# A comparison of surface energy and work function across films with (111) faces

Listed below are the surface energy and work function of 10 films with (111) faces, each of them calculated at the r2SCAN level with VASP 6.6.1.

```
crystal        crystal structure    film  surface energy (J/m²)  work function (eV)
Au(111)                      fcc   9.5 Å                  0.859                 5.1
In8Ag3Au(111)              Pm-3m   3.8 Å                  0.548                 4.2
HfRh3(111)            Cu3Au type   6.7 Å                  2.356                 4.7
TiAl3(111)            Cu3Au type   4.6 Å                  1.379                 4.4
Ni3Ge(111)            Cu3Au type   6.1 Å                  1.777                 4.9
CdPt3(111)            Cu3Au type   9.2 Å                  1.348                 5.0
Rh(111)                      fcc  10.9 Å                  2.260                 5.2
HgPt3(111)            Cu3Au type  11.5 Å                  1.131                 5.2
Ru(111)                      fcc   4.4 Å                  2.382                 5.0
TiH2(111)               fluorite  15.2 Å                  1.344                 4.1
```

For the crystals considered here, knowing the work function says little about the surface energy, as no consistent relation between them can be seen.